We calculated maximum zone-centre phonon frequency without LO shift and minimum optical phonon frequency for 8 crystals with the cubic perovskite structure that contain hydrogen with PBEsol, using Quantum ESPRESSO, and put the results in the table below. Just to be clear, the mean atomic mass comes from the formula, not from the calculations.

```
crystal  max. phonon at Γ, no LO shift (cm⁻¹)  min. optical phonon at Γ (cm⁻¹)  mean atomic mass (u)
CaFeH3                                1454.17                            219.2                 19.79
CsCaH3                                1047.22                            113.8                 35.20
CsCdH3                                 897.05                             83.6                 49.67
LiPbH3                                1079.69                           -337.0                 43.43
KMgH3                                 1216.40                            189.9                 13.29
CsBaH3                                 982.34                           -266.7                 54.65
CaCuH3                                1212.99                            153.9                 21.33
CsSrH3                                1059.21                             64.6                 44.71
```

CaFeH3 has the highest maximum zone-centre phonon frequency without LO shift here, 1454.17 cm⁻¹. At the other end is CsCdH3, with 897.05 cm⁻¹. Crystals with a higher maximum zone-centre phonon frequency without LO shift mostly have a lower mean atomic mass.

One exception is CaFeH3 against KMgH3: CaFeH3 has the higher maximum zone-centre phonon frequency without LO shift (1454.17 cm⁻¹ versus 1216.40 cm⁻¹), but its mean atomic mass is higher, 19.79 u versus 13.29 u. The 4 crystals that contain caesium have a mean maximum zone-centre phonon frequency without LO shift of 996.46 cm⁻¹, the rest 1240.81 cm⁻¹.

So the negative numbers in the table aren't real negative frequencies. They mark imaginary ones, which means this form of the structure isn't stable.